# Crystals that contain aluminium and their computed density and mean nearest-neighbour distance

I calculated the density and mean nearest-neighbour distance of 7 crystals that contain aluminium with PBEsol, using VASP, and put the results in the table below.

\begin{tabular}{lrr}
\hline
crystal & density (g/cm³) & mean nearest-neighbour distance (Å) \\
\hline
AlB5As6 (Pm) & 4.9 & 2.10 \\
Sc2AlGaN4 (P4mm) & 5.0 & 2.04 \\
Sc3Al3In2N8 (Cm) & 5.4 & 2.07 \\
AlNi4As3 (P-6m2) & 7.3 & 2.39 \\
Al2Co2CuIr (P-4m2) & 7.9 & 2.40 \\
AlPb (R-3m) & 7.9 & 3.22 \\
Al2Ir (I4\_1/amd) & 8.8 & 2.58 \\
\hline
\end{tabular}

Of all the entries, AlPb comes out with the largest mean nearest-neighbour distance (3.22 Å), while the smallest mean nearest-neighbour distance belongs to Sc2AlGaN4 (2.04 Å). Crystals with a higher density mostly have a larger mean nearest-neighbour distance as well, though not in every case. It doesn't hold for every pair. For Sc2AlGaN4 I get a density of 5.0 g/cm³ and a mean nearest-neighbour distance of 2.04 Å, for AlB5As6 a density of 4.9 g/cm³ and a mean nearest-neighbour distance of 2.10 Å, so Sc2AlGaN4 has the higher density but its mean nearest-neighbour distance is smaller.